Results for films that contain silver: ionisation energy, band gap and electron affinity

The ionisation energy, band gap and electron affinity given here for 6 films that contain silver were obtained by calculation, with r2SCAN as the method and the unnamed code as the code. The structures used here were relaxed beforehand with PBE, a separate method from the one used for the properties.

```
crystal         crystal structure    film  ionisation energy (eV)  band gap (eV)  electron affinity (eV)
CoAgO2(11-20)            P6_3/mmc   5.8 Å                    4.83          0.476                     4.4
CuAgAs2S2(100)             Pmn2_1   5.8 Å                    5.17          1.288                     3.9
TaAgS3(110)                  Cmcm  13.2 Å                    5.78          0.215                     5.6
AlAgTe2(11-20)               R-3m   8.2 Å                    5.79          2.457                     3.3
LaAgO2(11-20)            P6_3/mmc   5.8 Å                    4.04          2.442                     1.6
Ag4GeCS6(010)                  Cm   5.9 Å                    5.61          1.010                     4.6
```

Comparing the columns shows that a smaller band gap mostly accompanies a larger electron affinity, even if the pattern has exceptions. A counterexample appears with AlAgTe2(11-20) and LaAgO2(11-20): with 3.3 eV against 1.6 eV, AlAgTe2(11-20) has the larger electron affinity, and still its band gap is larger, at 2.457 eV compared with 2.442 eV. Among all entries, AlAgTe2(11-20) shows the largest band gap and TaAgS3(110) the smallest band gap, with values of 2.457 eV and 0.215 eV respectively.